Computed formation energy, volume per atom and minimum optical phonon frequency of selected crystals of space group Pmmm that contain tellurium

Listed here are the formation energy, volume per atom and minimum optical phonon frequency of 7 crystals of space group Pmmm that contain tellurium, as obtained from PET-OMAD-S calculations run in UPET.

| crystal | formation energy (eV/atom) | volume per atom (Å³) | min. optical phonon at Γ (cm⁻¹) |
|---|---|---|---|
| Ge8Te7S | -0.0970 | 24.892 | -117 |
| Hg6Te3SeS2 | -0.0274 | 24.235 | -79 |
| W2SiGeTe8 | 0.2819 | 27.823 | -61 |
| Na6SiTe | -0.1734 | 37.221 | -58 |
| Sn8Te7S | -0.3020 | 30.059 | -57 |
| Pb8Te7S | -0.3794 | 32.528 | -31 |
| GaIn3Te4 | -0.2723 | 27.956 | 32 |

The highest formation energy in the table belongs to W2SiGeTe8, at 0.2819 eV/atom. The lowest belongs to Pb8Te7S, at -0.3794 eV/atom. In most cases, the crystals with a higher minimum optical phonon frequency are those with a lower formation energy. Compare W2SiGeTe8 with Ge8Te7S. The minimum optical phonon frequency of W2SiGeTe8 is higher (-61 cm⁻¹ against -117 cm⁻¹), while its formation energy is higher (0.2819 eV/atom against -0.0970 eV/atom), contrary to the tendency. Along Ge8Te7S -0.0970 eV/atom, Sn8Te7S -0.3020 eV/atom, Pb8Te7S -0.3794 eV/atom, where only one element moves down its group, the formation energy falls step by step.

Read the phonon frequencies in the table with care. A negative value denotes an imaginary frequency, and this tells us that the structure is not stable in this form.